**Computed density, mean nearest-neighbour distance and minimum direct gap in a set of crystals of space group R3m**

For 8 crystals of space group R3m, the density, mean nearest-neighbour distance and minimum direct gap were calculated with r2SCAN, using VASP. The results are given in the following table. Unlike the other columns, the mean atomic mass was not calculated but derived from the formula.

```
crystal     density (g/cm³)  mean atomic mass (u)  mean nearest-neighbour distance (Å)  minimum direct gap (eV)
Mg2Zn2SeS3              3.4                  44.3                                2.396                      2.4
GaB4N5                  4.4                  18.3                                1.569                      3.4
Cd6PbS7                 4.9                  79.0                                2.566                      1.5
ScZnGaO4                5.1                  34.9                                1.969                      2.9
Cd2AsI                  5.2                 106.7                                2.679                      0.2
Ga3In4As6P              5.3                  82.1                                2.514                      0.2
ZnCdSe2                 5.4                  83.9                                2.504                      1.2
CdSnO3                  6.9                  55.8                                2.143                      0.2
```

Of all entries, CdSnO3 has the highest density (6.9 g/cm³) and Mg2Zn2SeS3 the lowest (3.4 g/cm³). In general, the density is lower where the minimum direct gap is larger. ZnCdSe2 and Cd2AsI do not follow the tendency. The minimum direct gap is 1.2 eV for ZnCdSe2 and 0.2 eV for Cd2AsI, so larger for ZnCdSe2, while the density of ZnCdSe2 (5.4 g/cm³) is higher than that of Cd2AsI (5.2 g/cm³). For the 4 entries that contain cadmium, the mean density comes to 5.6 g/cm³. The rest of the table averages 4.5 g/cm³.